The table below lists the outward shift of the neighbours, maximum shift of a host atom and defect formation energy of 20 point defects in crystals that contain lead, calculated with MACE-MPA-0 in MACE 0.3.16.

```
crystal     crystal structure                                                       defect  mean outward shift of neighbours (Å)  max. shift of a host atom (Å)  defect formation energy (eV)
ZrTiPb2O6                P4mm                   O vacancy (next to 1 Zr), cell of 29 atoms                                 0.455                           0.46                           4.9
CaSn2Pb                  P2/m                   Sn vacancy (site 1 of 4), cell of 23 atoms                                -0.016                           0.07                           0.7
PbBi2Te4                    –                          Bi vacancy, sheet, cell of 27 atoms                                 0.203                           0.94                           1.7
Si2Pb3C                 I-4m2                                 Si vacancy, cell of 29 atoms                                -0.210                           0.37                          -0.7
SiGe4SnPb2               Amm2                          Sn-on-Pb antisite, cell of 32 atoms                                -0.048                           0.06                          -0.5
Ba5Al5Pb                P-6m2                   Al vacancy (4-fold site), cell of 32 atoms                                -0.032                           0.35                           1.3
SnPb4Se3S2               R-3m                   Pb vacancy (site 2 of 2), cell of 29 atoms                                 0.125                           0.19                           1.2
Pb4Se3S                P4/mmm                           Se-on-S antisite, cell of 32 atoms                                 0.051                           0.07                          -0.1
Li3Pb                   Fm-3m                  Li vacancy (next to 8 Li), cell of 31 atoms                                -0.138                           0.14                           0.5
Sn3PbTe4                 Cmmm            Te-on-Sn antisite (site 2 of 2), cell of 32 atoms                                -0.028                           0.12                           1.1
BaAl4PbTe8               P422                   Al vacancy (site 1 of 2), cell of 27 atoms                                 0.181                           0.42                           2.8
ScTaPb2O6                Amm2                   O vacancy (next to 2 Sc), cell of 29 atoms                                 0.142                           0.30                           4.8
CdPbTe2                  R-3m                          Pb-on-Cd antisite, cell of 28 atoms                                 0.130                           0.14                          -0.1
SnPbSe2                P4/mmm  Pb-on-Se antisite (next to 4 Pb and 2 Sn), cell of 32 atoms                                 0.053                           0.06                           2.2
Au4PbBi                 F-43m                                 Pb vacancy, cell of 23 atoms                                -0.061                           0.18                           0.7
ZrTi2Pb3O9               P4mm                   Pb vacancy (site 3 of 3), cell of 29 atoms                                 0.161                           0.20                           4.1
HfTiPb2O6                P4mm                   O vacancy (next to 1 Hf), cell of 29 atoms                                 0.222                           0.22                           5.3
Ti4HgPbC2               P-6m2                          Hg-on-Pb antisite, cell of 32 atoms                                -0.002                           0.01                          -0.3
Si5PbC6                  P3m1             Si-on-C antisite (site 1 of 6), cell of 36 atoms                                 0.267                           0.29                           3.5
LaPbB12                P4/mmm                    B vacancy (site 1 of 3), cell of 27 atoms                                 0.043                           0.10                           2.6
```

Of all entries, the O vacancy in ZrTiPb2O6 has the largest outward shift of the neighbours at 0.455 Å, while the Si vacancy in Si2Pb3C has the smallest at -0.210 Å. Crystals with a larger outward shift of the neighbours mostly have a higher defect formation energy as well, though not in every case.

One exception: the Pb-on-Cd antisite in CdPbTe2 has the larger outward shift of the neighbours (0.130 Å against -0.032 Å for the Al vacancy in Ba5Al5Pb), yet its defect formation energy (-0.1 eV) is lower than that of the Al vacancy in Ba5Al5Pb (1.3 eV). Averaged over the 4 crystals that contain oxygen, the outward shift of the neighbours is 0.245 Å, against 0.032 Å for the rest.